Change in volume per atom and distance to the site's neighbours of point defects in crystals that contain germanium

The following change in volume per atom and distance to the site's neighbours values were obtained from GPAW 26.7.0 calculations with r2SCAN. The set comprised 14 point defects in crystals that contain germanium.

| crystal | crystal structure | defect | change in volume (%) | mean distance to neighbours (Å) |
|---|---|---|---|---|
| Pt8Si3Ge | C2/m | 16.7% Ga | 0.42 | 2.530 |
| Ge | P6_3/mmc | 12.5% Ga | 0.60 | 2.479 |
| GeSn | P3m1 | 25% Sc | 0.77 | 2.690 |
| Ti2Si3Ge | P2/c | 25% Nb | 0.88 | 2.870 |
| Si3Ge3N8 | Pm | O-doped, cell of 28 atoms | 1.42 | 1.875 |
| IrGe4 | P3_121 | Sn-doped, cell of 30 atoms | 1.47 | 2.684 |
| Si4Ge3Sn2C3 | P3m1 | Bi-doped, cell of 36 atoms | 1.49 | 2.422 |
| GeC | P3m1 | 5% Sb | 1.62 | 2.088 |
| Si3Ge2 | Cm | Sb-doped, cell of 30 atoms | 1.65 | 2.596 |
| TiGe2 | Fddd | 25% Hf | 2.96 | 2.839 |
| GeO2 | rutile | 6.25% F | 3.64 | 2.067 |
| LaRhGe3 | I4mm | 16.7% Sb | 5.06 | 2.560 |
| Si2GeSn | P3m1 | 25% In | 5.16 | 2.756 |
| TiTaSi2Ge2 | C2 | 25% In | 5.42 | 2.850 |

Across these crystals, the change in volume per atom gave no useful indication of the distance to the site's neighbours.